Computed density and reflectance at 589 nm of crystals that contain bismuth

For 7 crystals that contain bismuth, the table reports density and reflectance at 589 nm. All entries come from PBEsol calculations run in GPAW.

```
crystal	density (g/cm³)	reflectance at 589 nm (%)
ScAg2BiS4 (P2/m)	6.21	49.0
CuSiBiS (R3m)	6.10	42.0
CaMg2BiN (P4/mmm)	5.46	41.7
Ba2BiSbO6 (R-3)	7.48	19.8
Ba2TaBiO6 (C2/m)	8.09	19.4
SrBi2O6 (P-31m)	6.96	19.0
BaSrBi2O6 (Cm)	7.69	12.9
```

Crystals with a higher density mostly have a lower reflectance at 589 nm, though there are exceptions. ScAg2BiS4 and CaMg2BiN run against this tendency: ScAg2BiS4 has the higher density of the two (6.21 g/cm³ against 5.46 g/cm³), yet its reflectance at 589 nm is higher (49.0 % against 41.7 %).

Splitting the table, the 4 crystals that contain oxygen average 17.8 % in reflectance at 589 nm, while the others average 44.2 %. At 49.0 %, the reflectance at 589 nm of ScAg2BiS4 is the highest listed. BaSrBi2O6 sits at the other end with 12.9 %.